Computed band gaps of selected crystals of space group P6_3mc that contain nitrogen

This table reports calculated band gaps for 6 crystals of space group P6_3mc that contain nitrogen. The calculations used LDA in GPAW 26.7.0. The crystal structures had been relaxed beforehand with r2SCAN. Unlike the other quantities, the mean atomic mass is obtained from the formula rather than from the calculations.

| crystal | band gap (eV) | mean atomic mass (u) |
|---|---|---|
| GaAl3N4 | 3.65 | 26 |
| CuCSN | 2.20 | 30 |
| CuSiSN | 0.00 | 34 |
| AlGaInN3 | 0.97 | 42 |
| CuGeSN | 0.00 | 46 |
| Ga2InN3 | 0.62 | 49 |

For the majority of entries, a higher mean atomic mass is accompanied by a smaller band gap. Comparing Ga2InN3 with CuSiSN gives a counterexample. The mean atomic mass of Ga2InN3 (49 u) exceeds that of CuSiSN (34 u), while the band gap of Ga2InN3 (0.62 eV) is larger than that of CuSiSN (0.00 eV).